The table lists the distance to the site's neighbours and change in volume per atom of 13 point defects in crystals that contain oxygen, calculated with PBE in the unnamed plane-wave code.

\begin{tabular}{lrrrr}
\hline
crystal & crystal structure & defect & mean distance to neighbours (Å) & change in volume (\%) \\
\hline
SiO2 & I-42d & N-doped, cell of 24 atoms & 1.71 & 1.3 \\
CoPdO2 & R-3m & N-doped, cell of 28 atoms & 1.88 & -0.1 \\
Li2Mn3CdO8 & R-3m & Mg-doped, cell of 28 atoms & 1.98 & -1.3 \\
ZnSnO3 & P2/c & 25\% Al & 2.02 & -4.9 \\
Mn5O8 & C2/m & Fe-doped, cell of 26 atoms & 2.03 & -0.4 \\
Zn2GeSnO6 & R3 & Sb-doped, cell of 40 atoms & 2.03 & 3.3 \\
HfZn2SnO6 & R3 & Sb-doped, cell of 40 atoms & 2.14 & 0.9 \\
Ta2O5 & Cmmm & F-doped, +1.5\% biaxial strain in the (001) plane, cell of 28 atoms & 2.14 & -0.2 \\
TaNO & P2\_1/c & F-doped, cell of 24 atoms & 2.20 & 0.6 \\
HfWO4 & Cmmm & 12.5\% Sb, −1\% biaxial strain in the (001) plane & 2.26 & 1.0 \\
Zr4HfO10 & I4/m & Y-doped, cell of 60 atoms & 2.32 & 0.9 \\
Sc2O3 & R-3c & 3.57\% Pb & 2.35 & 1.2 \\
SrHfO3 & I4/mcm & Pb-doped, cell of 40 atoms & 2.81 & 0.2 \\
\hline
\end{tabular}

Sorting by change in volume per atom does not produce any recognizable order in the distance to the site's neighbours.